## Results for carbon-doped crystals that contain nitrogen: maximum atomic spin moment and gap between filled and empty levels

Listed below are 7 carbon-doped crystals that contain nitrogen together with their maximum atomic spin moment and gap between filled and empty levels. These quantities were computed with HSE06, and the calculations were run in VASP 6.6.1. The calculations rest on crystal structures obtained beforehand by relaxation with PBE.

```
crystal,crystal structure,defect,max. spin moment of an atom (μB),gap between filled and empty levels (eV)
ZnSiN2,R3m,"C-doped, cell of 28 atoms",0.255,0.0
Zr3Ge3N8,R3,"C-doped, cell of 28 atoms",0.431,2.1
TaNO,P2_1/c,"C-doped, cell of 24 atoms",0.281,1.0
YScGaN3,P3m1,"C-doped, cell of 24 atoms",0.312,0.5
AlBN2,–,"C-doped, sheet, cell of 32 atoms",0.339,2.6
Si3N4,I-43d,"C-doped, cell of 28 atoms",0.380,2.4
AlGa2N3,P3m1,"C-doped, cell of 24 atoms",0.326,0.0
```

- The table shows a tendency for the gap between filled and empty levels to increase along with the maximum atomic spin moment, such that crystals with a larger maximum atomic spin moment mostly have a larger gap between filled and empty levels.
- C-doped Zr3Ge3N8 and C-doped AlBN2 do not follow the tendency. The maximum atomic spin moment is 0.431 μB for C-doped Zr3Ge3N8 and 0.339 μB for C-doped AlBN2, so larger for C-doped Zr3Ge3N8, while the gap between filled and empty levels of C-doped Zr3Ge3N8 (2.1 eV) is smaller than that of C-doped AlBN2 (2.6 eV).
- The values of the maximum atomic spin moment span the interval between 0.255 μB, found for C-doped ZnSiN2, and 0.431 μB, found for C-doped Zr3Ge3N8.